The following table holds band gaps of 16 crystals that contain oxygen, as computed with HSE06 in the unnamed plane-wave code. The structures come from an earlier relaxation with PBE, a different method from the one used here. The mean atomic mass is not a calculated result. It follows directly from the formula.

| crystal | band gap (eV) | mean atomic mass (u) |
|---|---|---|
| SrCaHf2O6 (I-42m) | 5.78 | 58 |
| BaSrZr2O6 (Amm2) | 4.73 | 50 |
| TiZnO3 (Pna2_1) | 4.49 | 32 |
| TiO2 (P4_2/nmc) | 4.04 | 27 |
| Mg4V2O9 (P-3c1) | 3.44 | 23 |
| SnO2 (P3_221) | 3.41 | 50 |
| SrTiO3 (cubic perovskite) | 3.25 | 37 |
| NbAlPb2O6 (Pmm2) | 2.81 | 63 |
| NbFeO4 (I-4m2) | 2.77 | 35 |
| SrSn2PbO6 (P4mm) | 2.53 | 63 |
| TiVO4 (Pmn2_1) | 2.37 | 27 |
| Ca4P2O (I4/mmm) | 2.08 | 34 |
| BaRuO3 (cubic perovskite) | 0.00 | 57 |
| Li2Mn3CoO8 (R-3m) | 0.00 | 26 |
| ErVO4 (I4_1/amd) | 0.00 | 47 |
| La2AlBiO6 (P4/mmm) | 0.00 | 61 |

The band gap and the mean atomic mass vary here without any clear connection. Mean band gap: 4.07 eV for the 4 crystals that contain strontium, 2.12 eV for all others.